This table gives calculated values of the maximum atomic spin moment and maximum gap near the Fermi level for 6 point defects in crystals that contain oxygen. All values come from TASK calculations run in GPAW. Note the two steps: the structures were relaxed with PBEsol, and the properties were calculated afterwards with a different method.

```
crystal    crystal structure                                           defect  max. spin moment of an atom (μB)  max. gap near the Fermi level (eV)
LaAlO3                  Imma                                           25% Ce                              0.95                               4.066
ZrO2                P4_2/nmc  25% Nb, −0.5% biaxial strain in the (001) plane                              0.80                               3.592
Li3CrO4               Pmn2_1                                          6.25% F                              1.94                               2.392
Al2O3                   C2/m                                          16.7% N                              0.32                               3.701
PbTiO3                  P4mm                                           25% Bi                              0.18                               2.047
ScAl2GaO6                 R3                       Sn-doped, cell of 40 atoms                              0.35                               3.650
```

With 1.94 μB, the maximum atomic spin moment of Li3CrO4 with 6.25% F is the largest in this table. The maximum atomic spin moment of PbTiO3 with 25% Bi, 0.18 μB, is the smallest. In this table, the maximum gap near the Fermi level and the maximum atomic spin moment show no clear relation.